## Calculated volume per atom and density of crystals of two elements

Calculated volume per atom and density for 15 crystals of two elements. Method: SCAN. Code: VASP. Mean atomic mass is not a calculated result. It follows from the formula.

| crystal | structure | mean atomic mass (u) | volume per atom (Å³) | density (g/cm³) |
|---|---|---|---|---|
| Au2Pb | cubic Laves | 200.4 | 21.15 | 15.73 |
| HfSb2 | P4/nmm | 140.7 | 23.72 | 9.85 |
| BaTe | rock salt | 132.5 | 44.31 | 4.96 |
| TlB | zinc blende | 107.6 | 19.69 | 9.07 |
| YSb | rock salt | 105.3 | 29.65 | 5.90 |
| Al2Pt | antifluorite | 83.0 | 16.79 | 8.21 |
| HfO2 | fluorite | 70.2 | 10.62 | 10.97 |
| ZnS | wurtzite | 48.7 | 19.39 | 4.17 |
| CoP | P4/mmm | 45.0 | 10.81 | 6.91 |
| FeO | rock salt | 35.9 | 9.62 | 6.20 |
| AlCl | rock salt | 31.2 | 27.47 | 1.89 |
| AlN | wurtzite | 20.5 | 10.35 | 3.29 |
| AlN | P6_3/mmc | 20.5 | 9.65 | 3.53 |
| Al2O3 | P-3m1 | 20.4 | 11.51 | 2.94 |
| SiO2 | P6_422 | 20.0 | 13.58 | 2.45 |

Density runs from 1.89 g/cm³ for AlCl up to 15.73 g/cm³ for Au2Pb. Sorting by mean atomic mass roughly sorts by density too. A higher mean atomic mass mostly goes with a higher density. One case that does not fit: BaTe against HfO2. The mean atomic mass of BaTe is higher (132.5 u against 70.2 u). Its density is lower (4.96 g/cm³ against 10.97 g/cm³). Volume per atom: 44.31 Å³ for BaTe, 10.62 Å³ for HfO2. Density is mean atomic mass over volume per atom. So BaTe is less dense than HfO2, although its atoms are heavier. YSb and CoP are another exception. YSb has the higher mean atomic mass (105.3 u against 45.0 u), but its density is lower (5.90 g/cm³ against 6.91 g/cm³). YSb is the less dense one. Its atoms are heavier than those of CoP. But its volume per atom is 29.65 Å³, against 10.81 Å³. Since density is mass over volume per atom, the extra room decides it. The 5 crystals that contain aluminium average 3.97 g/cm³ in density. The others average 7.62 g/cm³.